**Crystals that contain zinc: effective hole mass, formation energy and volume per atom**

We calculated effective hole mass, formation energy and volume per atom for 9 crystals that contain zinc with LDA, using CP2K 2026.2. The table gives the results.

| crystal | hole mass (mₑ) | formation energy (eV/atom) | volume per atom (Å³) |
|---|---|---|---|
| ZnSnN2 (R-3m) | 0.6 | 0.0293 | 10.886 |
| ZnGeN2 (R-3m) | 0.6 | −0.1332 | 9.234 |
| Zn3CdSe8 (R-3) | 0.3 | −0.3319 | 20.729 |
| Zn3Cd2Te5 (R3m) | 0.2 | −0.3804 | 29.748 |
| ZnHgS2 (P6_3mc) | 0.1 | −0.5724 | 21.538 |
| Zn4TeSe2S (I-42m) | 0.3 | −0.6666 | 22.239 |
| MgZnHgS3 (P3m1) | 0.3 | −0.8517 | 21.852 |
| MgZnCdS3 (C222_1) | 0.4 | −1.0014 | 21.717 |
| Mg5ZnSeS5 (P2) | 0.5 | −1.2937 | 22.305 |

In most cases, the formation energy decreases as the volume per atom increases. One exception is Zn3Cd2Te5 compared with MgZnCdS3: its volume per atom is larger (29.748 Å³ against 21.717 Å³), but its formation energy is higher (−0.3804 eV/atom against −1.0014 eV/atom). Averaged over the 3 crystals that contain magnesium, the formation energy is −1.0489 eV/atom. For the rest it is −0.3425 eV/atom.

With LDA, volumes usually come out slightly small and densities correspondingly slightly high. Some of these crystals exist only on paper, and calculations of this kind cannot show which of them can be made.